The table lists the formation energy, mean nearest-neighbour distance and band gap of 8 crystals of space group P-42_1m. All values were calculated with PBEsol in GPAW 26.7.0.

| crystal | formation energy (eV/atom) | mean nearest-neighbour distance (Å) | band gap (eV) |
|---|---|---|---|
| HfVO4 | -2.874 | 1.942 | 0.00 |
| HfTaO4 | -3.008 | 2.035 | 0.00 |
| HfNbO4 | -2.996 | 2.033 | 0.00 |
| LiSbTe2 | -0.392 | 2.866 | 0.00 |
| BaTe2S | -0.853 | 2.725 | 0.00 |
| BeTe3 | 0.205 | 2.658 | 0.29 |
| MgTe3 | -0.228 | 2.851 | 0.43 |
| YAgS2 | -1.395 | 2.603 | 1.22 |

- The mean nearest-neighbour distance is largest for LiSbTe2 (2.866 Å) and smallest for HfVO4 (1.942 Å).
- Crystals with a larger mean nearest-neighbour distance mostly have a higher formation energy.
- One exception is HfTaO4. It has a larger mean nearest-neighbour distance than HfVO4 (2.035 Å against 1.942 Å), but a lower formation energy (-3.008 eV/atom against -2.874 eV/atom).
- The trend likewise fails for LiSbTe2 and BeTe3. With 2.866 Å, LiSbTe2 has a larger mean nearest-neighbour distance than BeTe3 at 2.658 Å. But LiSbTe2 has a lower formation energy: -0.392 eV/atom against 0.205 eV/atom.